Band gap and effective electron mass of crystals of space group P3m1

For 6 crystals of space group P3m1, the band gap and effective electron mass were calculated with r2SCAN+SOC using VASP 6.6.1, and the results are given below. Geometries were taken from a prior relaxation with PBEsol. No calculation is needed for the mean atomic mass, which follows from the formula.

```
crystal,band gap (eV),electron mass (mₑ),mean atomic mass (u)
ScGaN2,2.628,0.2,35.7
GdLuO3,4.294,2.6,76.0
ScInN2,1.860,0.2,46.9
Al2InN3,1.610,0.2,35.1
ScAl2N3,3.405,1.1,23.5
Al2GaN3,3.508,0.3,27.6
```

A larger band gap is, as a rule, accompanied by a larger effective electron mass. The tendency does not hold for Al2GaN3 and ScAl2N3. Although the band gap of Al2GaN3, 3.508 eV, is larger than that of ScAl2N3, 3.405 eV, its effective electron mass of 0.3 mₑ is smaller than the 1.1 mₑ of ScAl2N3. The band gap is largest for GdLuO3 (4.294 eV) and smallest for Al2InN3 (1.610 eV).